# Mean nearest-neighbour distance, Debye temperature, bulk modulus and Fermi velocity of crystals of two elements

The table below lists the mean nearest-neighbour distance, Debye temperature, bulk modulus and Fermi velocity of 11 crystals of two elements, all calculated with r2SCAN+SOC in the unnamed code.

```
crystal,structure,mean nearest-neighbour distance (Å),elastic Debye temperature (K),bulk modulus (GPa),mean Fermi velocity (×10⁵ m/s)
TiPd3,Cu3Au type,2.75,406.0,198.29,2.6
Al2Mo,P6/mmm,2.59,504.0,166.07,4.0
ZrIr3,Cu3Au type,2.80,399.9,288.14,5.0
AlRu,CsCl type,2.58,537.0,220.84,5.7
TiRu,CsCl type,2.66,502.4,228.80,6.7
TcO3,ReO3 type,1.87,733.3,235.99,7.8
LaPd3,Cu3Au type,2.97,272.7,118.76,7.9
ReO3,ReO3 type,1.87,606.2,265.03,8.7
NaBi,P4/mmm,3.42,147.0,28.58,9.6
CuAg,Pmmn,2.66,239.8,123.86,10.3
HfN,rock salt,2.26,505.7,283.65,11.0
```

Across the table, the Debye temperature ranges from 147.0 K for NaBi to 733.3 K for TcO3. Crystals with a higher Debye temperature tend to have a smaller mean nearest-neighbour distance. An exception is ZrIr3: its Debye temperature (399.9 K) is higher than that of CuAg (239.8 K), yet its mean nearest-neighbour distance, 2.80 Å, is larger than that of CuAg (2.66 Å).